### Computed elastic constant C33, elastic constant C11, elastic constant C12 and elastic constant C13 for crystals of space group P-3m1

For 17 crystals of space group P-3m1, the elastic constant C33, elastic constant C11, elastic constant C12 and elastic constant C13 were calculated with LDA using SIESTA 5.4.2, and the results are collected in the table below.

```
crystal   C33 (GPa)  C11 (GPa)  C12 (GPa)  C13 (GPa)
VWN2         908.01        653      267.2      220.2
TiMoN2       842.76        590      216.1      202.8
TaVN2        873.15        569      256.6      201.1
NbVN2        845.78        538      257.0      201.2
ZrMoN2       742.02        490      190.2      197.8
Sc2InN3      403.23        425      121.0      110.9
Al6Ni2Ru     189.54        188       86.0       95.7
Cd2HgF6      170.41        172      105.2      116.6
ZnCd2F6      170.55        165      115.3      119.5
Cd3SeS2      128.22        136       60.2       68.4
CaMg2Bi2      68.37         80       29.7       23.4
SiSn         127.39         77       48.1       37.5
PtPb2         91.18         77       45.9       56.5
In2SeS        44.67         73       25.5       16.5
BaPb2P2       52.64         65       61.3       25.4
Mg2CdBi2      67.23         56       48.8       32.7
CaPb2Bi2      48.31         42       46.7       34.2
```

The highest elastic constant C13 in the table belongs to VWN2, at 220.2 GPa, while the lowest is that of In2SeS, at 16.5 GPa. Crystals with a higher elastic constant C13 tend to have a higher elastic constant C33 as well, although the relation is not strict. Compared with CaMg2Bi2, CaPb2Bi2 has the higher elastic constant C13 (34.2 GPa against 23.4 GPa) and nevertheless the lower elastic constant C33 (48.31 GPa against 68.37 GPa), contrary to the tendency. The same irregularity appears for TiMoN2 relative to TaVN2. Here TiMoN2 has the higher elastic constant C13 of the two, with 202.8 GPa against 201.1 GPa, and yet its elastic constant C33 is lower, amounting to 842.76 GPa as against 873.15 GPa for TaVN2. Averaged over the 6 crystals that contain nitrogen, the elastic constant C13 is 189.0 GPa. For the others, the mean is 56.9 GPa.